### Band gap, mean nearest-neighbour distance and density of crystals that contain oxygen

The following table gathers 13 crystals that contain oxygen, together with their band gap, mean nearest-neighbour distance and density as calculated at the PW91 level in SIESTA 5.4.2. Measured band gaps are usually larger than those calculated with PW91.

\begin{tabular}{lrrr}
\hline
crystal & band gap (eV) & mean nearest-neighbour distance (Å) & density (g/cm³) \\
\hline
NiCu2O4 (Imma) & 0.0 & 1.9310 & 5.830 \\
SrCaPb2O6 (P4/mmm) & 0.0 & 2.3289 & 6.640 \\
BC2O (P222\_1) & 0.0 & 1.4647 & 2.914 \\
CrIn2O6 (P-31m) & 0.5 & 1.9335 & 5.965 \\
MgZn3Cd2O6 (Cm) & 0.7 & 2.0286 & 5.471 \\
Li2ZrNiO4 (C2/m) & 1.3 & 2.0702 & 4.689 \\
Ba2ScTaO6 (Pmm2) & 1.3 & 2.1696 & 6.919 \\
Ba2HfPbO6 (Fm-3m) & 1.6 & 2.2822 & 7.986 \\
Sr2ZrTiO6 (P4/mbm) & 1.9 & 2.1362 & 5.177 \\
MgZnO2 (C2) & 1.9 & 1.9954 & 4.097 \\
LaTaPb2O6 (R-3) & 2.7 & 2.1760 & 8.682 \\
LaLuO3 (R-3c) & 3.8 & 2.2407 & 7.949 \\
SiO2 (P3\_221) & 5.8 & 1.6381 & 2.600 \\
\hline
\end{tabular}

- Crystals with a higher density tend to have a larger mean nearest-neighbour distance as well.
- Contrary to this tendency, NiCu2O4 has a higher density than Li2ZrNiO4 (5.830 g/cm³ against 4.689 g/cm³), while its mean nearest-neighbour distance is smaller (1.9310 Å against 2.0702 Å).
- The 3 crystals that contain lead have a mean density of 7.769 g/cm³, while the others average 5.161 g/cm³.